## Computed volume per atom and density in a set of crystals of space group R-3

The table below lists volume per atom and density for 9 crystals of space group R-3, calculated with PET-MAD-S 1.6 in UPET. Unlike the other columns, the mean atomic mass was not calculated but derived from the formula.

| crystal | mean atomic mass (u) | volume per atom (Å³) | density (g/cm³) |
|---|---|---|---|
| Si3Ge | 39.2 | 19.0 | 3.4 |
| Li8SnO6 | 18.0 | 8.7 | 3.4 |
| RbAsF6 | 34.3 | 15.0 | 3.8 |
| RbSn2P3O12 | 33.8 | 13.4 | 4.2 |
| Li2MoGeO6 | 27.8 | 9.4 | 4.9 |
| AlInTe3 | 104.9 | 29.7 | 5.9 |
| ZrCu2WO6 | 49.8 | 11.2 | 7.4 |
| VAuO3 | 59.2 | 12.2 | 8.1 |
| TaNbAg2O6 | 58.6 | 12.0 | 8.1 |

The data show that a higher density is usually found alongside a higher mean atomic mass. Compared with Li2MoGeO6, Si3Ge has a higher mean atomic mass, 39.2 u against 27.8 u. Its density, however, is lower: 3.4 g/cm³ against 4.9 g/cm³. Si3Ge is the less dense of the two even though its atoms are heavier. The reason is that they take up more room, with a volume per atom of 19.0 Å³ against 9.4 Å³ for Li2MoGeO6. Since density is the mean atomic mass divided by the volume per atom, the larger volume outweighs the heavier atoms.